### Properties of crystals of the CsCl type: volume per atom and elastic constant C44

Calculations with optB86b-vdW, performed in VASP 6.6.1, provide the volume per atom and elastic constant C44 of the 6 crystals of the CsCl type shown below.

| crystal | volume per atom (Å³) | C44 (GPa) |
|---|---|---|
| AlCo | 11.4 | 145.17 |
| CuPd | 13.3 | 95.93 |
| CaPd | 21.3 | 29.99 |
| MnCo | 11.3 | 134.04 |
| ThBi | 30.0 | 35.82 |
| FePd | 13.8 | 75.28 |

Values of the volume per atom extend from 30.0 Å³ in the case of ThBi to 11.3 Å³ in the case of MnCo. Across the table, the elastic constant C44 is usually lower where the volume per atom is larger. The tendency does not hold for AlCo and MnCo: AlCo has the larger volume per atom of the two, 11.4 Å³ against 11.3 Å³, but its elastic constant C44, 145.17 GPa, is higher than that of MnCo, 134.04 GPa.